## Computed longitudinal speed of sound, elastic constant C44, bulk modulus and formation energy across crystals of space group P3m1

For 9 crystals of space group P3m1, we calculated the longitudinal speed of sound, elastic constant C44, bulk modulus and formation energy with PET-MAD-S 1.6 as implemented in UPET 0.3.1.

```
crystal      longitudinal speed of sound (km/s)  C44 (GPa)  bulk modulus (GPa)  formation energy (eV/atom)
AlGaB2N4                                   10.2     126.55                 260                      −0.851
AlGa4BN6                                    7.6      97.51                 207                      −0.755
Al6SbAs3N2                                  5.6      38.00                  82                      −0.429
InB5Sb4As2                                  5.4      49.03                  93                       0.237
Ga5In3P8                                    5.4      33.61                  73                      −0.423
Ga6SbAs3N2                                  4.7      35.86                  77                      −0.109
In2CS                                       4.6      17.45                  71                       0.087
CdSnPbSe3                                   3.4      26.23                  54                      −0.580
Cd5HgTe4Se2                                 3.0       8.25                  40                      −0.562
```

The highest elastic constant C44 in the table belongs to AlGaB2N4, at 126.55 GPa, and the lowest elastic constant C44 to Cd5HgTe4Se2, at 8.25 GPa. Crystals with a higher elastic constant C44 tend to have a higher bulk modulus as well. A departure from this pattern appears for CdSnPbSe3 and In2CS. The elastic constant C44 is higher for CdSnPbSe3 (26.23 GPa) than for In2CS (17.45 GPa), yet the bulk modulus is lower for CdSnPbSe3 (54 GPa) than for In2CS (71 GPa). The 3 crystals that contain boron have a mean elastic constant C44 of 91.03 GPa, compared with 26.57 GPa for the others.